# Computed transverse speed of sound, maximum zone-centre phonon frequency without LO shift, shear modulus and density of crystals of space group C2

For 12 crystals of space group C2, transverse speed of sound, maximum zone-centre phonon frequency without LO shift, shear modulus and density were calculated with SevenNet-l3i5 in SevenNet 0.13.0 and are tabulated below.

| crystal | transverse speed of sound (km/s) | max. phonon at Γ, no LO shift (cm⁻¹) | shear modulus (GPa) | density (g/cm³) |
|---|---|---|---|---|
| Ga3In2Sb5 | 1.71 | 181.3 | 15.7 | 5.386 |
| Ga3In2As5 | 2.27 | 219.9 | 26.8 | 5.186 |
| In2Cu2SeS3 | 2.04 | 294.2 | 20.3 | 4.886 |
| PtSn3Se2S6 | 1.85 | 303.8 | 17.7 | 5.160 |
| Ga3In2P5 | 2.96 | 324.6 | 37.6 | 4.296 |
| TaNb5Al4Mo6 | 2.96 | 327.9 | 73.4 | 8.358 |
| TiNbSi3Ge | 3.66 | 419.4 | 74.1 | 5.534 |
| SiGe3S8 | 2.26 | 518.9 | 14.6 | 2.854 |
| Ga3In2N5 | 3.31 | 604.1 | 69.4 | 6.316 |
| Mg2SiSnN4 | 4.21 | 779.5 | 74.0 | 4.171 |
| Lu2TaNbO8 | 2.74 | 789.9 | 64.9 | 8.625 |
| LuYTa2O8 | 2.84 | 794.0 | 68.4 | 8.466 |

Transverse speed of sound and shear modulus tend to increase together across the table. An exception is SiGe3S8: its transverse speed of sound is higher than that of PtSn3Se2S6 (2.26 km/s against 1.85 km/s), yet its shear modulus is lower (14.6 GPa against 17.7 GPa).